# Density of states near the Fermi level and lattice parameter c for a set of crystals of space group P2_1 that contain germanium

Below are 7 crystals of space group P2_1 that contain germanium with their density of states near the Fermi level and lattice parameter c, as calculated using the unnamed plane-wave code with PBE.

```
crystal   DOS within 0.2 eV of the Fermi level (states/eV per atom)  c (Å)
Pt2SiGe                                                       0.229   6.03
CoPtSiGe                                                      0.394   5.63
Pd2SiGe                                                       0.306   5.42
MnFeGe2                                                       0.703   4.71
Ni2SiGe                                                       0.391   4.71
Mn2SiGe                                                       0.688   4.61
CoNiSiGe                                                      0.471   4.58
```

At the top of the density of states near the Fermi level range sits MnFeGe2 with 0.703 states/eV per atom. At the bottom is Pt2SiGe with 0.229 states/eV per atom. Where lattice parameter c is larger, density of states near the Fermi level is usually lower.

Compare MnFeGe2 with CoNiSiGe. The lattice parameter c of MnFeGe2 is larger (4.71 Å against 4.58 Å), yet its density of states near the Fermi level (0.703 states/eV per atom) is higher than that of CoNiSiGe (0.471 states/eV per atom). Mn2SiGe and CoNiSiGe have nearly the same lattice parameter c (4.61 Å and 4.58 Å) but clearly different densities of states near the Fermi level (0.688 states/eV per atom and 0.471 states/eV per atom). Each step in Ni2SiGe 0.391 states/eV per atom, Pd2SiGe 0.306 states/eV per atom, Pt2SiGe 0.229 states/eV per atom swaps one element for a heavier member of the same group, and each step lowers the density of states near the Fermi level.